### Crystals of space group I4mm that contain tin: lattice parameter a, band gap and density

Below are 6 crystals of space group I4mm that contain tin. For each, the table gives lattice parameter a, band gap and density, calculated with PBE in CP2K.

| crystal | a (Å) | band gap (eV) | density (g/cm³) |
|---|---|---|---|
| LaInRh2Sn | 4.532 | 0.000 | 8.35 |
| ZrSnPb2O6 | 5.910 | 2.273 | 8.09 |
| La2Sc2SiSn | 4.485 | 0.000 | 5.13 |
| Sr3TiSnO7 | 4.052 | 1.833 | 5.28 |
| Sr3HfSnO7 | 4.137 | 2.522 | 6.22 |
| Sn2Pb3Te3Se2 | 4.522 | 0.304 | 7.02 |

Compare the two ends. ZrSnPb2O6 shows the largest lattice parameter a, 5.910 Å. Sr3TiSnO7 shows the smallest lattice parameter a, 4.052 Å. As a rule, a higher density goes with a larger lattice parameter a. Some crystals may not follow it. Not every crystal fits. LaInRh2Sn has a higher density than ZrSnPb2O6 (8.35 g/cm³ against 8.09 g/cm³), but a smaller lattice parameter a (4.532 Å against 5.910 Å).

Calculations of this kind do not show whether all of these crystals can be made. Some exist only on paper.